Calculations with PET-OMat-S in UPET 0.3.1 give the formation energy, Debye temperature and minimum optical phonon frequency for each of the 11 crystals of space group C2/m in the table.

| crystal | formation energy (eV/atom) | elastic Debye temperature (K) | min. optical phonon at Γ (cm⁻¹) |
|---|---|---|---|
| ZrNbN2 | −1.383 | 541 | −63 |
| Hf6C5 | −0.980 | 478 | 135 |
| Ta6CN2 | −0.787 | 363 | 82 |
| K2BiSbTe4 | −0.576 | 167 | 43 |
| Pt2MoSnS8 | −0.356 | 245 | −94 |
| Ta3AlCo8 | −0.285 | 430 | 76 |
| Al2NiAg | −0.199 | 323 | 98 |
| Ni3Cu5Pt2 | −0.088 | 353 | 79 |
| TaNbMo2 | −0.076 | 298 | 140 |
| ScIn7N8 | −0.010 | 482 | 82 |
| Ni2Cu5 | 0.010 | 390 | 114 |

Sorting the crystals by Debye temperature leaves the formation energy without any clear order, so the two appear unrelated in this set. Averaged over the 3 crystals that contain nitrogen, the Debye temperature comes to 462 K, compared with 336 K for the rest. Of the crystals in the table, ZrNbN2 has the highest Debye temperature (541 K) and K2BiSbTe4 has the lowest Debye temperature (167 K). The Debye temperature of Hf6C5 (478 K) is close to that of ScIn7N8 (482 K). Their formation energy, however, differs clearly, at −0.980 eV/atom against −0.010 eV/atom. Any negative frequency in this table is an imaginary frequency. It indicates that this form of the structure is not stable.